### Calculated change in volume per atom and density of states near the Fermi level of point defects in crystals that contain zinc

For each of 11 point defects in crystals that contain zinc the table gives change in volume per atom and density of states near the Fermi level from PBEsol calculations run in VASP 6.6.1.

| crystal | crystal structure | defect | change in volume (%) | DOS within 0.4 eV of the Fermi level (states/eV per atom) |
|---|---|---|---|---|
| ZnSiP2 | R3m | Ge-doped, cell of 28 atoms | 0.748 | 0.26 |
| YZnPt | I4mm | 11.1% Cu | -0.494 | 0.40 |
| ZnCu | CsCl type | 25% Li | -1.222 | 0.27 |
| Li6ZnCd | R-3m | Mn-doped, cell of 32 atoms | -1.518 | 0.46 |
| ZnAuP3 | C2/m | 25% Al | -0.213 | 0.27 |
| Zn2AuPtGe2 | R3m | Si-doped, cell of 24 atoms | -0.770 | 0.37 |
| MgZn2 | P6_3/mmc | Cd-doped, cell of 36 atoms | 0.042 | 0.25 |
| Zn11Ir2 | I-43m | Ni-doped, cell of 26 atoms | -1.624 | 0.25 |
| TiZn2Pd | P4/mmm | 25% In | 6.103 | 0.74 |
| HfZn2 | cubic Laves | 6.25% Ta | -0.488 | 0.90 |
| ZnCuS2 | P3m1 | 25% P, +2% biaxial strain in the (0001) plane | 0.328 | 0.66 |

No crystal in the table exceeds TiZn2Pd with 25% In in change in volume per atom (6.103 %), and none falls below Ni-doped Zn11Ir2 (-1.624 %). Here the change in volume per atom gives no clear indication of the density of states near the Fermi level. Close in change in volume per atom (-0.494 %, -0.488 %), YZnPt with 11.1% Cu and HfZn2 with 6.25% Ta are clearly apart in density of states near the Fermi level (0.40 states/eV per atom, 0.90 states/eV per atom).